We calculated the band gap and mean nearest-neighbour distance of 16 crystals of space group R-3 with PBEsol. The runs were done in the unnamed plane-wave code. The table shows the results.

| crystal | band gap (eV) | mean nearest-neighbour distance (Å) |
|---|---|---|
| Y3Ag4 | 0.0 | 2.90 |
| Ta6Nb | 0.0 | 2.83 |
| Ba2SrRuSe6 | 0.0 | 2.68 |
| CuAg5Sn6 | 0.0 | 2.72 |
| Ni5AuSn6 | 0.0 | 2.54 |
| Pd3PtSe8 | 0.0 | 2.54 |
| AlGa8Ni6 | 0.0 | 2.41 |
| La2InFeO6 | 0.4 | 2.09 |
| GaInS3 | 0.5 | 2.44 |
| MgGeS3 | 0.8 | 2.41 |
| YCu3S3 | 1.2 | 2.35 |
| CdSiO3 | 2.5 | 1.87 |
| LiAsO3 | 3.8 | 1.86 |
| CaGeO3 | 3.9 | 1.97 |
| Ba2LaSbO6 | 4.1 | 2.19 |
| ScAl3O6 | 5.0 | 1.88 |

The mean band gap is 3.3 eV for the crystals that contain oxygen. There are 6 of them. The mean for all other crystals is 0.2 eV. The band gap and the mean nearest-neighbour distance tend to move in opposite directions. A larger band gap mostly goes with a smaller mean nearest-neighbour distance.

Ba2LaSbO6 is an exception. Its band gap is larger than that of CdSiO3 (4.1 eV against 2.5 eV). But its mean nearest-neighbour distance is larger: 2.19 Å against 1.87 Å. A further exception is MgGeS3 compared with La2InFeO6. The band gap of MgGeS3 is larger, 0.8 eV compared with 0.4 eV. Yet its mean nearest-neighbour distance, 2.41 Å, is larger than the 2.09 Å of La2InFeO6.

The band gaps here use PBEsol. They are usually smaller than measured values.